Calculated values of Debye temperature, volume per atom and Young's modulus across crystals of space group Cmmm

For 15 crystals of space group Cmmm, we report the Debye temperature, volume per atom and Young's modulus as obtained from calculations with EAM, run in LAMMPS. The column with the mean atomic mass is taken from the formula of each crystal rather than from the calculations.

\begin{tabular}{lrrrr}
\hline
crystal & mean atomic mass (u) & elastic Debye temperature (K) & volume per atom (Å³) & Young's modulus (GPa) \\
\hline
TiMo3 & 83.9 & 434.5 & 16.0 & 245.8 \\
FeCo & 57.4 & 425.8 & 11.4 & 184.1 \\
Fe6Co5Ni & 57.4 & 409.9 & 11.4 & 170.6 \\
TiTaMo4 & 102.1 & 404.0 & 16.2 & 258.0 \\
Co3Pd & 70.8 & 358.9 & 12.3 & 158.1 \\
ZrTiW12 & 167.5 & 356.7 & 16.3 & 327.3 \\
CoNi2Pt & 92.8 & 323.1 & 11.6 & 171.9 \\
Co2NiPt & 92.9 & 316.5 & 11.8 & 164.6 \\
FeNi2Pt & 92.1 & 307.4 & 11.4 & 155.8 \\
Fe9Pd2Pt & 75.9 & 303.0 & 12.4 & 121.0 \\
CuPd3 & 95.7 & 292.3 & 14.1 & 136.7 \\
FeCo5Pt6 & 126.7 & 285.0 & 12.9 & 177.6 \\
Fe7PdPt8 & 128.6 & 277.4 & 13.1 & 170.0 \\
ZrW & 137.5 & 264.8 & 18.5 & 146.3 \\
AgPd3 & 106.8 & 261.2 & 15.2 & 119.6 \\
\hline
\end{tabular}

Looking at the Debye temperature and the Young's modulus side by side, the two tend to increase together: a higher Debye temperature mostly comes with a higher Young's modulus. One departure from this trend is Co3Pd: its Debye temperature of 358.9 K is higher than that of FeCo5Pt6 (285.0 K), yet its Young's modulus, 158.1 GPa, is lower than the 177.6 GPa of FeCo5Pt6. In addition, the data set shows FeCo with a higher Debye temperature than ZrTiW12 (425.8 K and 356.7 K, respectively), and FeCo still ends up with a lower Young's modulus, 184.1 GPa as opposed to 327.3 GPa.